Calculated band gaps of crystals that contain lanthanum

The table holds band gaps for 19 crystals that contain lanthanum. The values come from PBE0@PBE calculations run in GPAW. The crystal structures were relaxed beforehand with PBEsol. The mean atomic mass column follows directly from each formula.

\begin{tabular}{lrrr}
\hline
crystal & structure & mean atomic mass (u) & band gap (eV) \\
\hline
LaBrCl2 & Pm & 72 & 6.868 \\
La2Se3 & P-3m1 & 103 & 3.296 \\
LaSF & P4/nmm & 63 & 3.165 \\
LaP3O9 & C222\_1 & 29 & 8.382 \\
SrLaGaO4 & I4mm & 51 & 5.965 \\
NaLaHf2O6 & P4/mmm & 61 & 6.072 \\
LaYAl2O6 & I-42m & 38 & 6.174 \\
NaLaZr2O6 & Imm2 & 44 & 6.428 \\
KLaZr2O6 & I-42m & 46 & 6.441 \\
CsLaAsCl & R3m & 96 & 3.041 \\
La2SO2 & P-3m1 & 68 & 5.101 \\
LaLuAl2O6 & Imm2 & 46 & 7.108 \\
LaYO3 & P2\_1/m & 55 & 6.558 \\
LaYNb2O8 & C2 & 45 & 6.256 \\
La2S3 & P-3m1 & 75 & 3.913 \\
KLaSe2 & R-3m & 84 & 3.751 \\
LaNbPb2O6 & Pmm2 & 74 & 3.612 \\
LaNbO4 & I4\_1/a & 49 & 6.896 \\
LaTaO4 & I-4m2 & 64 & 4.857 \\
\hline
\end{tabular}

The largest band gap in the table belongs to LaP3O9 (8.382 eV), the smallest to CsLaAsCl (3.041 eV). Band gap and mean atomic mass tend to move in opposite directions in this table.

An exception: LaBrCl2, with band gap 6.868 eV, has a mean atomic mass of 72 u, while SrLaGaO4, with band gap 5.965 eV, has 51 u. So LaBrCl2 has the larger band gap, but its mean atomic mass is higher. Likewise, LaNbO4 and LaYAl2O6 do not follow the trend. Of the two, LaNbO4 has the larger band gap (6.896 eV against 6.174 eV), while its mean atomic mass, 49 u, is higher than the 38 u of LaYAl2O6. The 13 crystals that contain oxygen have a mean band gap of 6.142 eV, the others one of 4.006 eV.